### Crystals of space group P4/mmm that contain oxygen: formation energy and minimum direct gap

This table holds calculated values for 8 crystals of space group P4/mmm that contain oxygen. It gives their formation energy and minimum direct gap. PBE in CP2K was used.

```
crystal     formation energy (eV/atom)  minimum direct gap (eV)
LiHf2BiO6                        −2.60                      2.6
Ba2Hf3PbO9                       −3.16                      3.5
CsYHf2O6                         −3.15                      3.3
Zr2AgSbO6                        −2.07                      1.1
RbYHf2O6                         −3.21                      3.5
LuScAl2O6                        −2.95                      2.1
KYHf2O6                          −3.24                      3.5
La2YAlO6                         −3.04                      1.7
```

Among the crystals, 5 contain hafnium. On average, their minimum direct gap is 3.3 eV. The remaining crystals average 1.6 eV. Crystals with a higher formation energy mostly have a smaller minimum direct gap. One exception is LiHf2BiO6. It has a higher formation energy than La2YAlO6 (−2.60 eV/atom against −3.04 eV/atom), but a larger minimum direct gap (2.6 eV against 1.7 eV).

Calculations like these cannot tell whether every crystal here can be made. Some are known only on paper.